### Crystals of three elements compared by minimum direct gap and effective electron mass

We ran SCAN calculations in VASP 6.6.1 for 12 crystals of three elements, and the table gives their minimum direct gap and effective electron mass. All structures used here come from a prior relaxation with PBEsol. The column for mean atomic mass is taken from the formula, not from the calculations.

```
crystal                  mean atomic mass (u)  minimum direct gap (eV)  electron mass (mₑ)
Sn4Se3S5 (Cm)                              73                     0.74                0.37
K4HgP2 (R-3m)                              60                     1.42                0.32
KLaO2 (P6_3/mmc)                           53                     1.74                0.58
ScInN2 (Pmm2)                              47                     1.84                0.29
ZrGeO4 (Cmmm)                              38                     1.90                0.39
Zn3Se2S (Imm2)                             64                     2.04                0.15
Hf2TiO6 (P-3m1)                            56                     2.36                2.15
NaInO2 (R-3m)                              42                     2.64                0.29
CsAgCl2 (Cmcm)                             78                     3.23                0.39
Mg3Se2S (Imm2)                             44                     3.43                0.23
YBO3 (cubic perovskite)                    30                     4.09                0.47
YAlO3 (Cm)                                 33                     4.33                0.42
```

In this table, the mean atomic mass and the effective electron mass are not related in any clear way. For the effective electron mass, the two ends of the table are Zn3Se2S at 0.15 mₑ and Hf2TiO6 at 2.15 mₑ.